### Density of states near the Fermi level, change in volume per atom and distance to the site's neighbours for a set of point defects in crystals that contain vanadium

The table below lists the density of states near the Fermi level, change in volume per atom and distance to the site's neighbours of 6 point defects in crystals that contain vanadium, all calculated with BEEF-vdW in VASP 6.6.1.

```
crystal,crystal structure,defect,DOS within 0.4 eV of the Fermi level (states/eV per atom),change in volume (%),mean distance to neighbours (Å)
VB2,P6/mmm,"Ta-doped, cell of 24 atoms",0.419,2.65,2.35
V3Co,Pm-3n,"Pt-doped, cell of 32 atoms",1.167,1.46,2.67
VIr,P4/mmm,"W-doped, cell of 32 atoms",1.084,0.64,2.73
V3Sn,Pm-3n,4.17% Mo,1.369,0.37,2.90
V3Ge,Pm-3n,"Sb-doped, cell of 32 atoms",1.272,1.44,2.74
V3Cu2,I4/mmm,"Zn-doped, cell of 25 atoms",0.821,0.68,2.76
```

On the whole, a larger change in volume per atom goes with a smaller distance to the site's neighbours in this table. Compared with W-doped VIr, Sb-doped V3Ge has the larger change in volume per atom (1.44 % against 0.64 %). Even so, its distance to the site's neighbours is larger: 2.74 Å against 2.73 Å. The change in volume per atom spans from 0.37 % for V3Sn with 4.17% Mo up to 2.65 % for Ta-doped VB2.